## Band gaps of crystals that contain aluminium, calculated values

For 10 crystals that contain aluminium, we calculated the band gaps with MS2, using GPAW 26.7.0. The results are given below. The geometries entering these calculations had been relaxed with PBEsol. The mean atomic mass is not a calculated result but follows directly from the chemical formula.

| crystal | mean atomic mass (u) | band gap (eV) |
|---|---|---|
| Li2AlCuAs2 (R3m) | 42 | 0.0 |
| Al2Ga (P-3m1) | 41 | 0.0 |
| Nb6AlAs (Pm-3) | 82 | 0.0 |
| HfAlAu2 (Heusler) | 150 | 0.0 |
| Al2Ga (C2/c) | 41 | 0.0 |
| TaNbAl2Pb4O12 (I4/mmm) | 67 | 1.3 |
| Al3AsP2 (I-4m2) | 36 | 1.9 |
| BaZrAl2O6 (P4/mmm) | 38 | 2.0 |
| ZnAl2O4 (spinel) | 26 | 4.2 |
| BaAl2Si2O8 (P-3) | 29 | 5.4 |

Separating the 4 crystals that contain oxygen from the rest gives a mean band gap of 3.2 eV for this group and 0.3 eV for the remainder. A higher mean atomic mass is, in most cases, accompanied by a smaller band gap. The trend does not hold for TaNbAl2Pb4O12 and Al2Ga (P-3m1). Although the mean atomic mass of TaNbAl2Pb4O12 is higher (67 u compared with 41 u), its band gap is larger, at 1.3 eV against 0.0 eV.